For 18 films that contain tin I ran PBE calculations in GPAW 26.7.0. The table shows the resulting mean nearest-neighbour distance and work function.

```
crystal           crystal structure                     film  mean nearest-neighbour distance (Å)  work function (eV)
BaSn(001)                      Cmcm                    4.7 Å                               3.2380                2.62
InSn(010)                      C2/m                   11.3 Å                               3.0863                4.05
Ge2Sn3(100)                  P4/mbm                    4.0 Å                               2.9619                4.45
Ca2GeSn(010)                   Amm2                    7.1 Å                               2.9064                3.45
Lu3AuHg2Sn3(110)                  –   7 Å, Hg at the surface                               2.9015                4.24
GeSn(10-10)               NiAs type                    7.1 Å                               2.8766                4.30
AuSn4(001)                     Ccce                   13.3 Å                               2.8360                4.24
GaSn(10-10)               NiAs type                   11.5 Å                               2.8008                3.94
Ga4Au3Sn8(001)                    –  10 Å, Ga at the surface                               2.7107                4.04
CuSn4(110)                     Ccce                   11.3 Å                               2.7021                4.14
IrSn(11-20)               NiAs type                    8.1 Å                               2.6496                4.64
Ga9Ge2Sn(010)                     –   8 Å, Ge at the surface                               2.6252                4.39
Mn3Sn(0001)                P6_3/mmc                    8.6 Å                               2.5624                4.40
MgCu2SnSe4(100)                C2/m                   19.0 Å                               2.5586                5.37
Ni3Sn4(001)                    C2/m                    5.1 Å                               2.5583                4.34
SnSe2(11-20)                 P6_222                   10.0 Å                               2.5518                5.14
MnGeSn(100)                  P4/nmm                    8.6 Å                               2.5368                4.35
ZnSnAsP(11-20)                  R3m                    6.2 Å                               2.4648                5.11
```

The mean nearest-neighbour distance and the work function run against each other fairly well: a larger mean nearest-neighbour distance mostly means a smaller work function, with some exceptions. One case that doesn't fit is Ge2Sn3(100) compared with CuSn4(110). The mean nearest-neighbour distance of Ge2Sn3(100) is 2.9619 Å and that of CuSn4(110) is 2.7021 Å, but the work function of Ge2Sn3(100) (4.45 eV) is larger than the 4.14 eV of CuSn4(110). BaSn(001) has the largest mean nearest-neighbour distance in the table at 3.2380 Å, and ZnSnAsP(11-20) has the smallest mean nearest-neighbour distance at 2.4648 Å.